## Summary: effective hole mass, density and mean nearest-neighbour distance of crystals that contain hafnium

For 11 crystals that contain hafnium I computed the effective hole mass, density and mean nearest-neighbour distance with r2SCAN in the unnamed code. The table gives the results.

```json
[
  {"crystal": "Hf2Pb3O7 (I4/mmm)", "hole mass (mₑ)": 0.57, "density (g/cm³)": 10.123, "mean nearest-neighbour distance (Å)": 2.1875},
  {"crystal": "SrHf2PbO6 (Amm2)", "hole mass (mₑ)": 1.50, "density (g/cm³)": 8.763, "mean nearest-neighbour distance (Å)": 2.1348},
  {"crystal": "HfTiSi2S8 (I-4m2)", "hole mass (mₑ)": 0.98, "density (g/cm³)": 3.703, "mean nearest-neighbour distance (Å)": 2.1937},
  {"crystal": "Zr4Hf2Ni3Pt3Ge6 (P-4m2)", "hole mass (mₑ)": 0.47, "density (g/cm³)": 9.781, "mean nearest-neighbour distance (Å)": 2.5891},
  {"crystal": "HfTiPb2O6 (P4mm)", "hole mass (mₑ)": 0.56, "density (g/cm³)": 9.019, "mean nearest-neighbour distance (Å)": 2.0407},
  {"crystal": "BaHfSn2O7 (Imma)", "hole mass (mₑ)": 0.99, "density (g/cm³)": 7.519, "mean nearest-neighbour distance (Å)": 2.1008},
  {"crystal": "LaHfNO2 (Imma)", "hole mass (mₑ)": 0.53, "density (g/cm³)": 8.687, "mean nearest-neighbour distance (Å)": 2.1509},
  {"crystal": "MgHfAl2O6 (R32)", "hole mass (mₑ)": 0.85, "density (g/cm³)": 6.261, "mean nearest-neighbour distance (Å)": 1.9038},
  {"crystal": "ZrHf2SnO8 (R3m)", "hole mass (mₑ)": 0.91, "density (g/cm³)": 8.852, "mean nearest-neighbour distance (Å)": 2.1882},
  {"crystal": "Hf2InPt2Sb (I-42d)", "hole mass (mₑ)": 0.39, "density (g/cm³)": 12.764, "mean nearest-neighbour distance (Å)": 2.7377},
  {"crystal": "ZrHfGe2O8 (Cm)", "hole mass (mₑ)": 2.85, "density (g/cm³)": 5.947, "mean nearest-neighbour distance (Å)": 1.8611}
]
```

At the top of the range in density is Hf2InPt2Sb with 12.764 g/cm³, at the bottom HfTiSi2S8 with 3.703 g/cm³. As a tendency, the crystals whose density is higher have a smaller effective hole mass. SrHf2PbO6 and MgHfAl2O6 go against this. SrHf2PbO6 has the higher density of the two (8.763 g/cm³ against 6.261 g/cm³), but its effective hole mass of 1.50 mₑ is larger than the 0.85 mₑ of MgHfAl2O6. Whether every crystal here can be made is not something these calculations show. Some of them exist only on paper.